**Computed density and volume per atom for crystals of space group Pm**

Below are 11 crystals of space group Pm, each with its density and volume per atom as calculated with r2SCAN in the unnamed plane-wave code.

| crystal | density (g/cm³) | volume per atom (Å³) |
|---|---|---|
| Li2Sb2Se3S | 4.525 | 24.15 |
| Ga2AsP | 4.746 | 21.46 |
| PdPt3Si2Ge2 | 11.812 | 15.69 |
| TiNb3Ru5Mo | 10.070 | 15.30 |
| Ti4NiPt3Si8 | 7.262 | 15.15 |
| TaNb3P3N | 8.009 | 14.68 |
| Ta3VO10 | 6.689 | 13.37 |
| YGa3N4 | 5.686 | 12.93 |
| Ti4CoNi3Si4 | 5.774 | 12.91 |
| CoNiCuGe2 | 8.546 | 12.69 |
| Ge2SiN4 | 4.671 | 11.65 |

Of all entries, PdPt3Si2Ge2 reaches the highest density (11.812 g/cm³), while Li2Sb2Se3S shows the lowest (4.525 g/cm³). Across these crystals, knowing the volume per atom tells little about the density. The density depends on two quantities only: the mean atomic mass and the volume per atom. Their quotient, in u per Å³, times 1.6605 yields g/cm³.